### Calculated band gap and electron affinity for films that contain arsenic

This table holds band gap and electron affinity of 9 films that contain arsenic. Each value is an LDA result from CP2K.

```
crystal,crystal structure,film,band gap (eV),electron affinity (eV)
RbAsC2N2(100),–,"9 Å, As at the surface",2.4,2.36
NaYAsBr(11-20),R3m,12.4 Å,1.5,2.88
Ga2BSb2As(100),Imm2,4.0 Å,0.9,4.01
In2AsP(11-20),P3m1,8.4 Å,1.3,4.10
Zn7Al7As2P5S7(11-20),–,"13 Å, As at the surface",1.7,4.13
GaIn2As3(010),Imm2,12.6 Å,0.5,4.36
NaAsClF5(001),–,"8 Å, Cl at the surface",3.5,4.59
NaAsBrF5(001),–,"8 Å, Br at the surface",2.8,4.67
Al3AsP2(100),Pmn2_1,5.9 Å,0.3,5.28
```

No clear link between band gap and electron affinity appears here. Of the crystals listed, 3 contain sodium. For them the band gap averages 2.6 eV. The remaining crystals average 1.2 eV.